# Calculated formation energy, mean nearest-neighbour distance and minimum direct gap for crystals that contain aluminium

This table covers 9 crystals that contain aluminium. Their formation energy, mean nearest-neighbour distance and minimum direct gap come from r2SCAN+D3(BJ)-ATM calculations run in the unnamed code. The mean atomic mass comes from the chemical formula, not from the calculations.

```json
[
  {"crystal": "Al3Sb2As", "structure": "P3m1", "mean atomic mass (u)": 66.56, "formation energy (eV/atom)": -0.314, "mean nearest-neighbour distance (Å)": 2.5636, "minimum direct gap (eV)": 0.723},
  {"crystal": "AlGa3As2P2", "structure": "Cm", "mean atomic mass (u)": 55.99, "formation energy (eV/atom)": -0.528, "mean nearest-neighbour distance (Å)": 2.3789, "minimum direct gap (eV)": 1.729},
  {"crystal": "Al5SbAs4", "structure": "Imm2", "mean atomic mass (u)": 55.64, "formation energy (eV/atom)": -0.517, "mean nearest-neighbour distance (Å)": 2.4695, "minimum direct gap (eV)": 1.210},
  {"crystal": "Al2InAsP2", "structure": "P3m1", "mean atomic mass (u)": 50.94, "formation energy (eV/atom)": -0.560, "mean nearest-neighbour distance (Å)": 2.3968, "minimum direct gap (eV)": 2.253},
  {"crystal": "AlGaInP3", "structure": "P3m1", "mean atomic mass (u)": 50.74, "formation energy (eV/atom)": -0.508, "mean nearest-neighbour distance (Å)": 2.3816, "minimum direct gap (eV)": 1.556},
  {"crystal": "AlInCdO4", "structure": "R3m", "mean atomic mass (u)": 45.46, "formation energy (eV/atom)": -2.147, "mean nearest-neighbour distance (Å)": 1.9896, "minimum direct gap (eV)": 1.672},
  {"crystal": "Sc2AlInN4", "structure": "Cm", "mean atomic mass (u)": 35.97, "formation energy (eV/atom)": -1.385, "mean nearest-neighbour distance (Å)": 2.1545, "minimum direct gap (eV)": 1.935},
  {"crystal": "Li3AlGa2S6", "structure": "C2", "mean atomic mass (u)": 31.63, "formation energy (eV/atom)": -1.119, "mean nearest-neighbour distance (Å)": 2.3201, "minimum direct gap (eV)": 2.309},
  {"crystal": "Al4C3", "structure": "R-3m", "mean atomic mass (u)": 20.57, "formation energy (eV/atom)": -0.269, "mean nearest-neighbour distance (Å)": 1.9573, "minimum direct gap (eV)": 2.401}
]
```

The mean nearest-neighbour distance ranges from 1.9573 Å for Al4C3 to 2.5636 Å for Al3Sb2As. Where the mean nearest-neighbour distance is larger, the mean atomic mass is usually higher too. Compare Al2InAsP2 with AlGa3As2P2: the mean nearest-neighbour distance is 2.3968 Å against 2.3789 Å, while the mean atomic mass is 50.94 u against 55.99 u, so Al2InAsP2 has the lower mean atomic mass despite the larger mean nearest-neighbour distance.